# Table of elastic constant C12, lattice parameter a and formation energy: crystals of the CsCl type

Calculated with PBEsol in VASP: elastic constant C12, lattice parameter a and formation energy of 19 crystals of the CsCl type.

| crystal | C12 (GPa) | a (Å) | formation energy (eV/atom) |
|---|---|---|---|
| CuAu | 172.06 | 3.0494 | -0.0536 |
| LiLa | 20.81 | 3.8106 | 0.1772 |
| NbCo | 182.45 | 3.0512 | -0.0358 |
| GaRh | 182.48 | 2.9958 | -0.7035 |
| MnZn | 129.78 | 2.9413 | 0.0998 |
| BeNi | 160.51 | 2.5838 | -0.4918 |
| LaZn | 43.17 | 3.6878 | -0.2829 |
| CuRh | 212.31 | 2.9313 | 0.1815 |
| YHg | 62.71 | 3.6662 | -0.6154 |
| InGe | 64.69 | 3.5204 | 0.1952 |
| VMn | 132.51 | 2.8372 | -0.3300 |
| CuAg | 137.57 | 3.0390 | 0.1122 |
| NbMo | 148.05 | 3.1930 | -0.1284 |
| ScRu | 106.30 | 3.1682 | -0.4896 |
| TlCl | 21.50 | 3.7672 | -0.9578 |
| VCr | 156.94 | 2.8765 | -0.0869 |
| VFe | 203.73 | 2.8398 | -0.1671 |
| OsSi | 167.39 | 2.9383 | -0.4225 |
| BeAu | 141.85 | 2.9278 | -0.1784 |

Sorting by lattice parameter a brings out an inverse trend. A larger lattice parameter a generally means a lower elastic constant C12. The tendency does not always hold. For NbCo, the lattice parameter a is larger than for VMn (3.0512 Å against 2.8372 Å), and still its elastic constant C12 is higher (182.45 GPa against 132.51 GPa). Split the table into the 3 crystals that contain copper and the rest. The mean elastic constant C12 is 173.98 GPa in the first group and 120.30 GPa in the second.